**Crystals that contain iron: density and volume per atom**

This table covers 7 crystals that contain iron. It shows density and volume per atom. These were computed with PBE+D3(BJ), using VASP 6.6.1.

\begin{tabular}{lrrr}
\hline
crystal & structure & density (g/cm³) & volume per atom (Å³) \\
\hline
Fe2O3 & R-3c & 6.1 & 8.67 \\
FeSi & P2\_13 & 6.5 & 10.66 \\
FeI2 & CdI2 type & 5.7 & 30.28 \\
FeCo & CsCl type & 8.5 & 11.17 \\
FePt & P4/mmm & 15.4 & 13.57 \\
AlFe & CsCl type & 6.0 & 11.44 \\
TiFe & CsCl type & 6.9 & 12.41 \\
\hline
\end{tabular}

Density does not tell us much about volume per atom here. There is no clear pattern. Recall the formula. Density equals mean atomic mass over volume per atom. Mass in u, volume in Å³, factor 1.6605 for g/cm³.